**Maximum atomic spin moment and band gap of crystals of space group I4mm**

We used SIESTA 5.4.2 with vdW-DF-cx to calculate the maximum atomic spin moment and band gap of 10 crystals of space group I4mm, and the table summarizes what came out. The geometries used here come from earlier relaxations with PBEsol. The column of mean atomic masses is derived from the formulas, not from the calculations.

| crystal | mean atomic mass (u) | max. spin moment of an atom (μB) | band gap (eV) |
|---|---|---|---|
| Fe2Co2Ni | 57.65 | 2.583 | 0.000 |
| Fe2NiRu2 | 74.50 | 2.552 | 0.000 |
| LuVHg | 142.17 | 2.708 | 0.000 |
| Fe2NiPt2 | 112.11 | 2.808 | 0.000 |
| Mn2Fe2Ni | 56.05 | 2.511 | 0.000 |
| NaNiAgF4 | 37.94 | 1.675 | 0.422 |
| KNaNiF4 | 28.11 | 1.678 | 0.442 |
| CsNaNiF4 | 41.51 | 1.681 | 0.500 |
| RbNaNiF4 | 34.73 | 1.677 | 0.539 |
| NaTlNiF4 | 51.72 | 1.672 | 0.566 |

On the whole, crystals with a larger band gap tend to have a smaller maximum atomic spin moment, although the trend is not without exceptions. CsNaNiF4 and NaNiAgF4 go against this tendency: with a band gap of 0.500 eV, CsNaNiF4 exceeds NaNiAgF4 (0.422 eV) in this respect, yet its maximum atomic spin moment, 1.681 μB, is larger than that of NaNiAgF4, 1.675 μB. The mean band gap is 0.494 eV among the 5 crystals that contain sodium and 0.000 eV among those that do not. Going down the group in the series KNaNiF4 0.442 eV, RbNaNiF4 0.539 eV, CsNaNiF4 0.500 eV, the band gap does not change in one direction throughout.

Some of these crystals exist only on paper, and calculations like these do not show which of them can be made.